**Computed ionisation energy, electron affinity and minimum direct gap for single layers**

Using rev-vdW-DF2 in CP2K, ionisation energy, electron affinity and minimum direct gap were calculated for 10 single layers, and the table gives the results. The crystal structures were relaxed beforehand with another method, PBE+D3(BJ).

```
crystal    ionisation energy (eV)  electron affinity (eV)  minimum direct gap (eV)
ZrHfN2Cl2                    6.91                     4.8                    2.336
ZrHf3S8                      6.59                     5.4                    1.190
HfS2                         6.57                     5.3                    2.129
HfPtS4                       6.11                     5.2                    1.130
PtSe2                        5.78                     4.4                    1.561
ZrHfSe4                      5.71                     5.3                    0.438
ReSeS                        5.39                     4.0                    1.377
As2Se3                       5.26                     4.5                    0.954
WSe2                         5.20                     3.6                    1.682
WMoTe4                       4.77                     3.6                    1.157
```

The ionisation energy hardly separates PtSe2 (5.78 eV) from ZrHfSe4 (5.71 eV). Their electron affinity, however, does: 4.4 eV for PtSe2 and 5.3 eV for ZrHfSe4. As a rule, a higher ionisation energy goes with a larger electron affinity in this table. Against the trend, the electron affinity of ZrHfN2Cl2 (4.8 eV) is smaller than that of ZrHfSe4 (5.3 eV), even though the ionisation energy of ZrHfN2Cl2 is higher, 6.91 eV against 5.71 eV. For the 5 crystals that contain hafnium, the mean electron affinity comes to 5.2 eV. The other crystals give a mean of 4.0 eV.